## Table of outward shift of the neighbours and maximum shift of a host atom for point defects in crystals that contain silicon

Below are calculated outward shift of the neighbours and maximum shift of a host atom for 16 point defects in crystals that contain silicon. Method: PBE, program: GPAW.

```
crystal	crystal structure	defect	mean outward shift of neighbours (Å)	max. shift of a host atom (Å)
SiGe4	R-3m	Ge vacancy (site 2 of 4), cell of 29 atoms	-0.397	0.478
Si7Ge2C3	Cm	C vacancy (site 2 of 3), cell of 35 atoms	-0.094	0.460
Si13Ge3	Cm	Ge vacancy (site 1 of 3), cell of 31 atoms	-0.288	0.412
Si3Ge7	R3m	Ge vacancy (site 6 of 7), cell of 29 atoms	-0.303	0.346
Si5Ge7	Cm	Ge vacancy (site 7 of 7), cell of 23 atoms	-0.164	0.313
Si2Ge	Cm	Ge vacancy (next to 2 Ge and 2 Si), cell of 23 atoms	-0.189	0.308
SiGe2SnO8	Cmm2	O vacancy (next to 2 Ge and 1 Sn), cell of 23 atoms	-0.087	0.285
Si5Ge6Sn	Cm	Si vacancy (site 2 of 5), cell of 35 atoms	-0.108	0.263
Si6GeC5	Cm	Si-on-C antisite (site 5 of 5), cell of 24 atoms	0.232	0.258
Ca2Si3C	R32	Ca vacancy (next to 4 C, 6 Ca and 10 Si), cell of 23 atoms	-0.029	0.192
RhSi	P2_13	Rh vacancy, cell of 31 atoms	-0.030	0.161
GeSiC2	P-4m2	C vacancy, cell of 31 atoms	-0.039	0.130
Si4GeC3	P-43m	Ge vacancy, cell of 63 atoms	-0.092	0.092
W3MoSi7Ge	I4mm	Ge-on-W antisite (next to 2 Ge and 8 Si), cell of 24 atoms	0.058	0.081
SiC	P6_3mc	C vacancy (site 1 of 3), cell of 47 atoms	0.037	0.063
Si7Ge5	P3m1	Ge-on-Si antisite (site 4 of 7), cell of 48 atoms	0.038	0.047
```

The largest maximum shift of a host atom belongs to the Ge vacancy in SiGe4 (0.478 Å), the smallest to the Ge-on-Si antisite in Si7Ge5 (0.047 Å). Outward shift of the neighbours and maximum shift of a host atom tend to move in opposite directions here. The crystals with a larger outward shift of the neighbours mostly show a smaller maximum shift of a host atom. The Si-on-C antisite in Si6GeC5 and the Ge vacancy in Si4GeC3 go against this. The Si-on-C antisite in Si6GeC5 has the larger outward shift of the neighbours of the two (0.232 Å against −0.092 Å), yet its maximum shift of a host atom is larger: 0.258 Å against 0.092 Å. The same thing happens with the C vacancy in Si7Ge2C3 and the Ge vacancy in Si2Ge. With −0.094 Å, the C vacancy in Si7Ge2C3 has the larger outward shift of the neighbours (against −0.189 Å for the Ge vacancy in Si2Ge), but its maximum shift of a host atom is larger: 0.460 Å against 0.308 Å. The 13 crystals that contain germanium have a mean maximum shift of a host atom of 0.267 Å, the others one of 0.139 Å.